Films with (100) faces: calculated band gap, electron affinity and ionisation energy

The table below lists the band gap, electron affinity and ionisation energy of 11 films with (100) faces, all calculated with PBE in VASP 6.6.1.

```
crystal           crystal structure                     film  band gap (eV)  electron affinity (eV)  ionisation energy (eV)
BaLaGaO4(100)                  I4mm                    7.9 Å            2.1                     2.3                   4.407
Al3Ga2As3P2(100)               Imm2                    8.0 Å            1.2                     4.1                   5.350
MgZn3Cd2O6(100)                  C2                   15.2 Å            0.9                     4.9                   5.718
AlIn4P5(100)                   Imm2                    6.2 Å            0.8                     4.6                   5.347
ZnCd2Te3(100)                 I-4m2                    9.1 Å            1.4                     3.8                   5.250
AlGaInN3(100)                     –  10 Å, Ga at the surface            1.0                     4.5                   5.535
Al2GaSb2As(100)                Imm2                    4.3 Å            1.5                     3.7                   5.183
Al3Ga2As2P3(100)               Imm2                    7.9 Å            1.3                     4.1                   5.443
ScInO3(100)                    C2/m                   11.6 Å            1.9                     4.2                   6.127
Cd3Hg2Te4Se(100)              I-4m2                    4.6 Å            1.4                     3.8                   5.245
K2CdSiSe4(100)                  I-4                    7.5 Å            1.6                     3.6                   5.200
```

The ionisation energy ranges from 4.407 eV for BaLaGaO4(100) up to 6.127 eV for ScInO3(100). There is a general tendency for the electron affinity to be larger in crystals whose ionisation energy is higher, even if not every pair follows it. Al3Ga2As2P3(100) and AlIn4P5(100) go against this tendency. Al3Ga2As2P3(100) has the higher ionisation energy (5.443 eV against 5.347 eV), yet its electron affinity is smaller: 4.1 eV against 4.6 eV. Among the crystals, 3 contain indium. Their mean ionisation energy is 5.670 eV, against 5.224 eV for the others.